### Calculated density of states near the Fermi level and change in volume per atom of point defects in crystals that contain iron

I calculated the density of states near the Fermi level and change in volume per atom of 6 point defects in crystals that contain iron with PBE, using the unnamed plane-wave code, and collected the results in the table below.

| crystal | crystal structure | defect | DOS within 0.4 eV of the Fermi level (states/eV per atom) | change in volume (%) |
|---|---|---|---|---|
| TaFe2 | P6_3/mmc | Mn-doped, cell of 36 atoms | 1.247 | −0.38 |
| FeSb3 | Im-3 | Sn-doped, cell of 32 atoms | 0.731 | 0.30 |
| MnFe2Co | P2/m | 6.25% Ni | 1.215 | 0.30 |
| Mn3Fe3Ge2 | Amm2 | 8.33% Co | 0.919 | 0.05 |
| MnFeNi5Pt | Pmm2 | Cu-doped, cell of 32 atoms | 0.778 | −1.06 |
| FeB | Pnma | 12.5% Co | 0.766 | −0.27 |

The density of states near the Fermi level and the change in volume per atom appear unrelated in this set of crystals. Although Cu-doped MnFeNi5Pt (0.778 states/eV per atom) and FeB with 12.5% Co (0.766 states/eV per atom) are close in density of states near the Fermi level, their change in volume per atom differs clearly, with −1.06 % for Cu-doped MnFeNi5Pt against −0.27 % for FeB with 12.5% Co.